**Point defects in crystals that contain tin: maximum gap near the Fermi level and maximum atomic spin moment**

Here the maximum gap near the Fermi level and maximum atomic spin moment of 11 point defects in crystals that contain tin are shown. Each value was calculated in the unnamed code, with r2SCAN as the method. The structures were not relaxed in these calculations. They had already been relaxed with PBEsol.

| crystal | crystal structure | defect | max. gap near the Fermi level (eV) | max. spin moment of an atom (μB) |
|---|---|---|---|---|
| Mg2SnS3 | P-3m1 | Br-doped, cell of 54 atoms | 0.464 | 0.07 |
| CuSnF6 | P-1 | Pb-doped, cell of 32 atoms | 1.585 | 0.84 |
| Al2Cd3SnO8 | Cm | Cd vacancy (site 2 of 3), cell of 27 atoms | 1.298 | 0.28 |
| MgScGaSnN4 | Pm | C-doped, +3.6% biaxial strain in the (100) plane, cell of 32 atoms | 0.985 | 0.44 |
| SnO2 | P4_2/mnm | Sn vacancy, cell of 23 atoms | 0.899 | 0.57 |
| SnSiO4 | P2 | Sn vacancy (site 1 of 2), cell of 35 atoms | 2.440 | 0.32 |
| HfSnO4 | P-42_1m | Hf vacancy, cell of 47 atoms | 3.020 | 0.60 |
| Ba2TiSnO6 | Amm2 | As-doped, cell of 30 atoms | 0.744 | 0.34 |
| Ti2SnO6 | C2 | Sb-doped, cell of 36 atoms | 2.570 | 0.16 |
| TiSiGeSnO8 | Imm2 | P-doped, cell of 36 atoms | 1.160 | 0.39 |
| Sn3N4 | P31c | Ga-doped, cell of 28 atoms | 0.905 | 0.29 |

The largest maximum gap near the Fermi level in the table is found for the Hf vacancy in HfSnO4 (3.020 eV), and the smallest maximum gap near the Fermi level for Br-doped Mg2SnS3 (0.464 eV). If the maximum atomic spin moment and the maximum gap near the Fermi level of the crystals are compared, no clear pattern is found.